### The defect formation energy and density of states near the Fermi level of point defects in crystals that contain titanium

The table brings together 14 point defects in crystals that contain titanium and their defect formation energy and density of states near the Fermi level, every figure the result of a calculation with PBEsol, run in GPAW.

| crystal | crystal structure | defect | defect formation energy (eV) | DOS within 0.4 eV of the Fermi level (states/eV per atom) |
|---|---|---|---|---|
| Ti3Al8Mo | Amm2 | Ti-on-Al antisite (next to 8 Al, 2 Mo and 2 Ti), cell of 36 atoms | 0.2 | 0.56 |
| TiVC2 | P4/mmm | C vacancy (next to 4 Ti and 2 V), cell of 31 atoms | 0.3 | 0.39 |
| HfTi2TaSi8 | Pm | Ti-on-Si antisite (site 6 of 8), cell of 24 atoms | 0.3 | 0.39 |
| Ti6Ga16Ni7 | Fm-3m | Ni vacancy (site 1 of 2), cell of 28 atoms | 0.9 | 0.50 |
| TiCoNiSi6 | P3m1 | Co-on-Si antisite (next to 3 Co, 6 Si and 1 Ti), cell of 36 atoms | 0.9 | 0.41 |
| HfTi3C2N2 | Pmm2 | C vacancy (next to 6 Ti), cell of 31 atoms | 1.2 | 0.31 |
| TiRu | CsCl type | Ru vacancy, cell of 31 atoms | 1.3 | 0.39 |
| Ti2NbAl12Mo | Pmmm | Mo-on-Al antisite (site 6 of 6), cell of 32 atoms | 1.6 | 0.38 |
| TiNbSi4 | Amm2 | Ti vacancy, cell of 29 atoms | 2.1 | 0.32 |
| Ti2SiGe | Pmmm | Si vacancy, cell of 31 atoms | 2.1 | 0.71 |
| Ti2SnB | P6_3/mmc | Ti interstitial, cell of 33 atoms | 4.4 | 0.46 |
| Hf3Ti4TaSi8 | Pm | Ta interstitial, cell of 33 atoms | 5.2 | 0.42 |
| Ti3NbAl2C2 | P3m1 | Ti vacancy (site 2 of 3), cell of 31 atoms | 6.0 | 0.54 |
| Ti8C5 | R-3m | Ti interstitial, cell of 27 atoms | 6.4 | 0.53 |

No crystal in the table has a density of states near the Fermi level above that of the Si vacancy in Ti2SiGe, which comes to 0.71 states/eV per atom, and none falls below that of the C vacancy in HfTi3C2N2, at 0.31 states/eV per atom. In this table, the defect formation energy does not rise or fall in any consistent way with the density of states near the Fermi level. Averaged over the 3 crystals that contain hafnium, the density of states near the Fermi level is 0.37 states/eV per atom. For the others, it is 0.47 states/eV per atom.